Here you will find 9 crystals of three elements, each with its bulk modulus and Debye temperature as calculated in UPET at the PET-OMAD-S level.

```
crystal   structure  bulk modulus (GPa)  elastic Debye temperature (K)
Hg5TeSe4      I-4m2               47.33                            134
TiCdAs2         R3m               34.30                            175
GeSnTe2      P4/mmm               47.96                            215
Ba2RuH6       Fm-3m               42.17                            275
CuGe2As3         Cc               68.14                            285
ZrTa3Si4       Pmm2              163.91                            349
BiVO4        P4/nbm              127.79                            369
Si7SnC8         R3m              199.39                            926
B2PN         Pmn2_1              220.44                           1204
```

The Debye temperature mostly rises along with the bulk modulus. Hg5TeSe4 and TiCdAs2 go against this: Hg5TeSe4 has a bulk modulus of 47.33 GPa and TiCdAs2 one of 34.30 GPa, but the Debye temperature is 134 K for Hg5TeSe4 and 175 K for TiCdAs2, so that of Hg5TeSe4 is lower. B2PN has the highest bulk modulus in the table, at 220.44 GPa, and TiCdAs2 the lowest, at 34.30 GPa.